Crystals of space group Fmm2: density and bulk modulus

For 11 crystals of space group Fmm2, we collect here the density and bulk modulus as obtained from PET-OMat-S calculations carried out in UPET. The column for mean atomic mass is derived from the chemical formula rather than from the calculations.

| crystal | mean atomic mass (u) | density (g/cm³) | bulk modulus (GPa) |
|---|---|---|---|
| W3Si5Ge | 85.0 | 10.1 | 207 |
| Cr2WMoN4 | 55.0 | 9.9 | 334 |
| TiAlW | 86.2 | 8.9 | 156 |
| TaNbP2 | 84.0 | 8.7 | 195 |
| AlCu2Sn3 | 85.0 | 7.1 | 62 |
| Hf2Si2Ge3C | 80.4 | 7.1 | 84 |
| Al3GaPd2 | 60.6 | 6.1 | 97 |
| AlGaIn2Sb4 | 101.7 | 5.1 | 40 |
| Si2Ge3Sn3 | 78.8 | 4.8 | 51 |
| Li2VSe2 | 44.6 | 3.6 | 31 |
| Na3SbSe2S2 | 51.6 | 3.3 | 17 |

In most cases, a crystal with a higher density than another also has a higher bulk modulus. An example of an exception is provided by AlCu2Sn3 and Al3GaPd2. The density is higher for AlCu2Sn3 (7.1 g/cm³) than for Al3GaPd2 (6.1 g/cm³), but the bulk modulus is lower for AlCu2Sn3, at 62 GPa against 97 GPa. At one end of the range stands Cr2WMoN4, with a bulk modulus of 334 GPa, and at the other Na3SbSe2S2, with 17 GPa. For the 3 entries that contain tungsten, the mean bulk modulus comes to 232 GPa. The other entries average 72 GPa.